Here 11 elemental crystals are set out with their density and volume per atom. None of these figures is measured: each was computed with optPBE-vdW in VASP.

```
crystal  structure  density (g/cm³)  volume per atom (Å³)
Mg             hcp             1.76                  22.9
Si         diamond             2.26                  20.6
Si          P6/mmm             3.01                  15.5
C         P6_3/mmc             3.47                   5.8
Ge         diamond             5.01                  24.1
Sn         diamond             5.29                  37.2
Te            R-3m             6.29                  33.7
Ni             fcc             8.87                  11.0
Ru             hcp            12.07                  13.9
Au             fcc            17.91                  18.3
W              bcc            18.77                  16.3
```

The largest volume per atom in the table belongs to Sn, at 37.2 Å³, and the smallest to C, at 5.8 Å³. The volume per atom does not follow the density in any obvious way here. Throughout, density is taken as the mean atomic mass divided by the volume per atom, and a factor of 1.6605 converts u per Å³ into g/cm³.